### Calculated density, lattice parameter a and effective hole mass of crystals of space group P3m1 that contain nitrogen

Consider the following 9 crystals of space group P3m1 that contain nitrogen. Their density, lattice parameter a and effective hole mass were calculated using SIESTA at the LDA level, and the results are given in the table. The mean atomic mass column is obtained from the formula alone, not from the computed results.

```json
[
  {"crystal": "In3BN4", "mean atomic mass (u)": 51.41, "density (g/cm³)": 6.6, "a (Å)": 3.312, "hole mass (mₑ)": 0.154},
  {"crystal": "GaInN2", "mean atomic mass (u)": 53.14, "density (g/cm³)": 6.7, "a (Å)": 3.333, "hole mass (mₑ)": 0.195},
  {"crystal": "B3AsPN", "mean atomic mass (u)": 25.39, "density (g/cm³)": 4.1, "a (Å)": 3.073, "hole mass (mₑ)": 0.289},
  {"crystal": "ScIn3N4", "mean atomic mass (u)": 55.68, "density (g/cm³)": 6.2, "a (Å)": 3.523, "hole mass (mₑ)": 0.381},
  {"crystal": "ScInBN3", "mean atomic mass (u)": 35.43, "density (g/cm³)": 6.2, "a (Å)": 3.010, "hole mass (mₑ)": 0.637},
  {"crystal": "Sc2AlInN4", "mean atomic mass (u)": 35.97, "density (g/cm³)": 4.5, "a (Å)": 3.434, "hole mass (mₑ)": 0.664},
  {"crystal": "GaBN2", "mean atomic mass (u)": 27.14, "density (g/cm³)": 5.3, "a (Å)": 2.857, "hole mass (mₑ)": 0.724},
  {"crystal": "ZnSiN2", "mean atomic mass (u)": 30.37, "density (g/cm³)": 5.0, "a (Å)": 3.020, "hole mass (mₑ)": 0.733},
  {"crystal": "ScAl5N6", "mean atomic mass (u)": 21.99, "density (g/cm³)": 3.4, "a (Å)": 3.143, "hole mass (mₑ)": 1.360}
]
```

Looking down the effective hole mass column, the values run from 0.154 mₑ for In3BN4 up to 1.360 mₑ for ScAl5N6. As a general tendency, where the density is higher, the effective hole mass is smaller. This does not hold for every pair. Although the density of GaBN2 (5.3 g/cm³) is higher than that of B3AsPN (4.1 g/cm³), the effective hole mass of GaBN2 is larger: 0.724 mₑ against 0.289 mₑ. Of the crystals listed, 5 contain indium. Their mean effective hole mass is 0.406 mₑ, against 0.776 mₑ for the others.